## Calculated net spin moments per atom of crystals of space group R-3m

For 13 crystals of space group R-3m, the net spin moments per atom were calculated with LDA using GPAW, and the results are gathered in the following table. Structural relaxation had been performed earlier with PBEsol, and the resulting crystal structures were used as they were. The column of mean atomic masses stands apart from the rest, as these values follow from the formula rather than from the calculations.

```
crystal      net moment per atom (μB)  mean atomic mass (u)
TaNbCo4                         0.000                 84.93
MnSe                            0.000                 66.95
Nb2FePt3                        0.382                137.82
Fe2PBr                          0.485                 55.64
MnS                             0.000                 43.50
Cs4MoPbCl12                     0.102                 70.01
MnFe3                           1.689                 55.62
Co3PtGeS2                       0.234                 72.66
MnTe                            0.000                 91.27
Tl4MoPbCl12                     0.091                 85.89
CoCu                            0.718                 61.24
Co3PtSnS2                       0.337                 79.24
NiO                             0.000                 37.35
```

The 3 crystals that contain iron have a mean net spin moment per atom of 0.852 μB, while the remaining ones have a mean of 0.148 μB. For the crystals considered here, knowing the net spin moment per atom says little about the mean atomic mass, as no consistent relation between them can be seen.

These results say nothing about whether each crystal can be made in practice, and some of the structures considered are purely hypothetical.